### Calculated band gaps for a set of crystals of space group I-4

Using SCAN within VASP 6.6.1, we calculated the band gaps of 6 crystals of space group I-4. The results are collected in the table. The crystal structures entering these calculations had been optimized with r2SCAN. Unlike the other columns, the mean atomic mass is determined by the formula alone and not by the calculations.

| crystal | mean atomic mass (u) | band gap (eV) |
|---|---|---|
| MgCdSi2P4 | 40 | 1.733 |
| Ga2CdSe4 | 81 | 1.820 |
| MgCdPb2P4 | 84 | 0.188 |
| MgCdGe2P4 | 51 | 1.681 |
| MgCdSn2P4 | 62 | 1.188 |
| Sc2AlGaN4 | 30 | 3.165 |

With some exceptions, the crystals with a higher mean atomic mass show a smaller band gap. One departure from the trend concerns Ga2CdSe4 and MgCdGe2P4: the mean atomic mass of Ga2CdSe4 is higher (81 u versus 51 u), yet its band gap (1.820 eV) is larger than that of MgCdGe2P4 (1.681 eV). The largest band gap in the table, 3.165 eV, belongs to Sc2AlGaN4, and the smallest, 0.188 eV, to MgCdPb2P4.